## Table of minimum direct gap, mean nearest-neighbour distance and effective electron mass for crystals of four elements

We consider 13 crystals of four elements. Their minimum direct gap, mean nearest-neighbour distance and effective electron mass were calculated with VASP 6.6.1 at the revTPSS level and are listed below.

| crystal | minimum direct gap (eV) | mean nearest-neighbour distance (Å) | electron mass (mₑ) |
|---|---|---|---|
| ZrWMoO8 (Cm) | 2.887 | 1.815 | 0.83 |
| Li2TaVO6 (R-3) | 1.560 | 1.917 | 0.63 |
| Li2TiTeO6 (R3) | 2.944 | 1.930 | 0.99 |
| Li2TaSbO6 (R-3) | 3.532 | 1.972 | 0.64 |
| ZrHf2TiO8 (I-42m) | 3.559 | 1.985 | 2.83 |
| Ca2NbAlO6 (Fm-3m) | 2.871 | 2.058 | 0.83 |
| Y2ScAlN4 (P-42m) | 0.812 | 2.062 | 0.32 |
| Sr2NbAlO6 (I4/m) | 2.866 | 2.089 | 0.88 |
| ZrSnPb2O6 (R3m) | 2.934 | 2.137 | 0.33 |
| Sr2NbSbO6 (I4/m) | 0.937 | 2.162 | 0.46 |
| Al2Ga2InAs5 (Cm) | 0.960 | 2.473 | 0.07 |
| Cd3TeSeS (Imm2) | 0.682 | 2.653 | 0.08 |
| GePbTeS (R3m) | 0.546 | 2.863 | 0.15 |

On the whole, the crystals with the larger mean nearest-neighbour distance are those with the smaller effective electron mass. Not every pair follows this pattern. For Sr2NbAlO6 the mean nearest-neighbour distance is 2.089 Å and for Li2TaVO6 it is 1.917 Å, so Sr2NbAlO6 has the larger mean nearest-neighbour distance, yet the effective electron mass of Sr2NbAlO6, 0.88 mₑ, is larger than the 0.63 mₑ of Li2TaVO6. Another case that does not follow the tendency concerns ZrHf2TiO8 and ZrWMoO8. ZrHf2TiO8 has the larger mean nearest-neighbour distance of the two (1.985 Å compared with 1.815 Å), whereas its effective electron mass is larger, at 2.83 mₑ compared with 0.83 mₑ for ZrWMoO8. GePbTeS shows the largest mean nearest-neighbour distance in the table (2.863 Å), while the smallest belongs to ZrWMoO8 (1.815 Å).